## Films with (101) faces, calculated surface energy, mean nearest-neighbour distance and density of states near the Fermi level

Table lists 8 films with (101) faces with surface energy, mean nearest-neighbour distance and density of states near the Fermi level, calculated with r2SCAN in the unnamed code.

```
crystal       crystal structure    film  surface energy (J/m²)  mean nearest-neighbour distance (Å)  DOS within 0.2 eV of the Fermi level (states/eV per atom)
NiRuSi4(101)             P4/mmm   9.5 Å                   1.30                                2.327                                                       0.48
W2B(101)                 I4/mcm   3.6 Å                   3.40                                2.183                                                       0.63
V5S4(101)                  I4/m   8.8 Å                   1.65                                2.311                                                       0.66
TiCu(101)                P4/nmm  13.8 Å                   2.39                                2.558                                                       0.71
Ti2Pd(101)               I4/mmm  14.7 Å                   2.21                                2.683                                                       0.86
Zr2Ni(101)               I4/mcm   6.0 Å                   1.86                                2.593                                                       1.11
Sc2Sb(101)               P4/nmm  11.0 Å                   1.54                                2.902                                                       1.27
Th2Cu(101)               I4/mcm   6.7 Å                   1.29                                2.879                                                       1.29
```

Where the density of states near the Fermi level is higher, the mean nearest-neighbour distance is mostly larger too. Exception: W2B(101) has the higher density of states near the Fermi level (0.63 states/eV per atom vs 0.48 states/eV per atom for NiRuSi4(101)), but its mean nearest-neighbour distance is smaller (2.183 Å vs 2.327 Å). The largest mean nearest-neighbour distance belongs to Sc2Sb(101) (2.902 Å) and the smallest to W2B(101) (2.183 Å).